## Defect formation energy and outward shift of the neighbours for a set of indium vacancies

Using VASP and PBE, we calculated the defect formation energy and outward shift of the neighbours of 8 indium vacancies, and the table that follows lists them for each crystal.

```
crystal      crystal structure                                                defect  defect formation energy (eV)  mean outward shift of neighbours (Å)
GaInSbAs                  P3m1                          In vacancy, cell of 35 atoms                          2.65                                  -0.3
Sc2AlInN4                 Pmmm                          In vacancy, cell of 31 atoms                          3.12                                   0.1
GaIn3Sb2As2              P-4m2           In vacancy (next to 4 As), cell of 31 atoms                          2.81                                  -0.3
In4Sb3As                 P-43m                          In vacancy, cell of 31 atoms                          2.48                                  -0.4
InCuSn2O6                   R3                          In vacancy, cell of 39 atoms                          3.58                                   0.1
GaIn2Sb2As                P3m1  In vacancy (next to 3 As and 1 Sb), cell of 23 atoms                          2.59                                  -0.3
Li2LuIn                Heusler                          In vacancy, cell of 31 atoms                          3.64                                   0.0
AlInSbP                    R3m                          In vacancy, cell of 27 atoms                          3.55                                  -0.1
```

As for the defect formation energy, the two ends of the range are marked by the In vacancy in Li2LuIn with 3.64 eV and by the In vacancy in In4Sb3As with 2.48 eV. If you plot the outward shift of the neighbours against the defect formation energy, most points follow a rising trend, so a higher defect formation energy usually means a larger outward shift of the neighbours. You can see an exception in the In vacancy in Li2LuIn and the In vacancy in Sc2AlInN4: the In vacancy in Li2LuIn has the higher defect formation energy of the two, 3.64 eV compared with 3.12 eV, and still its outward shift of the neighbours (0.0 Å) is smaller than that of the In vacancy in Sc2AlInN4 (0.1 Å). For the 4 crystals in the table that contain arsenic, the defect formation energy averages 2.63 eV. The other crystals have a mean defect formation energy of 3.47 eV. All defects here are neutral, and their energies refer to atoms exchanged with the pure elements.